# Calculated values of elastic constant C12 and band gap for crystals that contain tellurium

Using the unnamed code, rVV10 calculations were carried out for 14 crystals that contain tellurium. The table holds their calculated elastic constant C12 and band gap.

| crystal | C12 (GPa) | band gap (eV) |
|---|---|---|
| ReTe2 (P6_3/mmc) | 73 | 0.00 |
| W4TeS7 (P3m1) | 47 | 0.20 |
| TiMo3Te8 (P-6m2) | 33 | 0.00 |
| Sn3Te5Se (R3) | 31 | 0.00 |
| WMo3Te8 (P-6m2) | 30 | 0.69 |
| WMoTe4 (P-6m2) | 29 | 0.73 |
| NbTe2 (P6_3/mmc) | 28 | 0.00 |
| AlSnTe3 (P-31m) | 28 | 0.15 |
| Bi2TeSe2 (R-3m) | 24 | 0.45 |
| BiTe (P-3m1) | 20 | 0.00 |
| Sc2GeTe4 (R-3m) | 20 | 0.73 |
| GeBi2Sb2Te7 (P-3m1) | 18 | 0.27 |
| Zr2Te3Se (P-3m1) | 17 | 0.00 |
| Zr3Te5Se (R3) | 16 | 0.00 |

No clear relation between the band gap and the elastic constant C12 appeared in this table. Of all entries, ReTe2 gave the highest elastic constant C12 (73 GPa) and Zr3Te5Se the lowest (16 GPa).